Computed maximum atomic spin moment and maximum zone-centre phonon frequency without LO shift for crystals of the Cu3Au type

Each row is one of 10 crystals of the Cu3Au type, and the columns give its maximum atomic spin moment and maximum zone-centre phonon frequency without LO shift as calculated with PBE using VASP.

\begin{tabular}{lrr}
\hline
crystal & max. spin moment of an atom (μB) & max. phonon at Γ, no LO shift (cm⁻¹) \\
\hline
Fe3Si & 2.113 & 335.60 \\
FeCo3 & 2.605 & 290.33 \\
GaFe3 & 2.377 & 284.68 \\
TiCo3 & 1.098 & 282.82 \\
Ni3Pd & 0.725 & 257.37 \\
InFe3 & 2.416 & 256.76 \\
Co3W & 0.317 & 252.59 \\
InNi3 & 0.249 & 240.45 \\
CrRh3 & 1.898 & 222.48 \\
MnPt3 & 3.807 & 197.67 \\
\hline
\end{tabular}

In this table, maximum atomic spin moment and maximum zone-centre phonon frequency without LO shift show no clear relation. Averaged over the 4 crystals that contain iron, the maximum atomic spin moment is 2.378 μB. The remaining crystals average 1.349 μB.